Listed here are 12 films that contain aluminium together with their band gap, electron affinity and ionisation energy, each value having been calculated at the HSEsol level in VASP 6.6.1. Before the calculations, the structures were relaxed with r2SCAN.

| crystal | crystal structure | film | band gap (eV) | electron affinity (eV) | ionisation energy (eV) |
|---|---|---|---|---|---|
| AlAs(110) | zinc blende | 10.0 Å | 1.441 | 4.40 | 5.845 |
| Al4InSb4P(100) | I-4 | 19.2 Å | 1.068 | 4.27 | 5.343 |
| AlGa4P5(11-20) | R3m | 7.7 Å | 1.904 | 4.02 | 5.927 |
| AlGeP(11-20) | P3m1 | 3.9 Å | 1.623 | 3.99 | 5.616 |
| AlGa2In2P5(11-20) | R3m | 7.9 Å | 1.965 | 3.88 | 5.849 |
| AlIn2As3(100) | I-4m2 | 8.4 Å | 1.664 | 3.80 | 5.469 |
| Al3AsPN(11-20) | P3m1 | 3.7 Å | 2.422 | 3.64 | 6.059 |
| AlGaSbAs(11-20) | R3m | 4.2 Å | 2.179 | 3.51 | 5.693 |
| Al3As2P(11-20) | P3m1 | 4.0 Å | 2.824 | 3.50 | 6.325 |
| AlInAs2(11-20) | P3m1 | 4.1 Å | 2.550 | 3.46 | 6.008 |
| ScAl2InN4(11-20) | P3m1 | 8.3 Å | 2.495 | 2.96 | 5.457 |
| Y2ScAlO6(11-20) | P-6m2 | 7.1 Å | 4.614 | 1.54 | 6.155 |

As a rule, those crystals whose band gap is larger have an electron affinity that is smaller. Not every crystal fits. Al3As2P(11-20) has a larger band gap than ScAl2InN4(11-20) (2.824 eV against 2.495 eV), but a larger electron affinity (3.50 eV against 2.96 eV). Of all the entries, Y2ScAlO6(11-20) shows the largest band gap (4.614 eV) and Al4InSb4P(100) the smallest (1.068 eV).